## Table: mean nearest-neighbour distance and work function for films with (110) faces that contain niobium

Here are the calculated mean nearest-neighbour distance and work function for 16 films with (110) faces that contain niobium, obtained with PBE in GPAW.

| crystal | crystal structure | film | mean nearest-neighbour distance (Å) | work function (eV) |
|---|---|---|---|---|
| Ta2Nb3(110) | – | 12 Å, Ta at the surface | 2.7997 | 4.73 |
| Nb(110) | – | 12 Å, Nb at the surface | 2.7922 | 4.50 |
| TaNb(110) | – | 9 Å, Nb at the surface | 2.7782 | 4.53 |
| NbMo(110) | – | 9 Å, Nb at the surface | 2.7300 | 4.53 |
| NbBi(110) | I4_1md | 4.1 Å | 2.7093 | 4.28 |
| Nb3Mn2(110) | – | 12 Å, Mn at the surface | 2.6690 | 3.54 |
| Nb3W(110) | Fm-3m | 4.6 Å | 2.6589 | 4.42 |
| Nb3V2(110) | – | 12 Å, V at the surface | 2.6448 | 3.81 |
| Nb3Fe2(110) | – | 12 Å, Fe at the surface | 2.5942 | 4.03 |
| Nb3Ni2(110) | – | 12 Å, Ni at the surface | 2.5645 | 4.14 |
| NbMn2Al(110) | Heusler | 4.2 Å | 2.4660 | 4.34 |
| NbP(110) | I4_1md | 3.5 Å | 2.4617 | 4.30 |
| HfNbCN(110) | P4/mmm | 9.0 Å | 2.1655 | 3.01 |
| Ta3NbC4(110) | P4/mmm | 6.7 Å | 2.1650 | 3.46 |
| Ta2NbC3(110) | I4/mmm | 4.5 Å | 2.1494 | 3.33 |
| TiTaNbC3(110) | I4mm | 4.4 Å | 2.1458 | 3.42 |

As a tendency, a larger work function goes with a larger mean nearest-neighbour distance. An exception is NbMn2Al(110): its work function is larger than that of Nb3Mn2(110) (4.34 eV against 3.54 eV), yet its mean nearest-neighbour distance is smaller (2.4660 Å against 2.6690 Å). Split the table by whether the crystals contain carbon: the 4 that do average 3.30 eV in work function, the others 4.26 eV.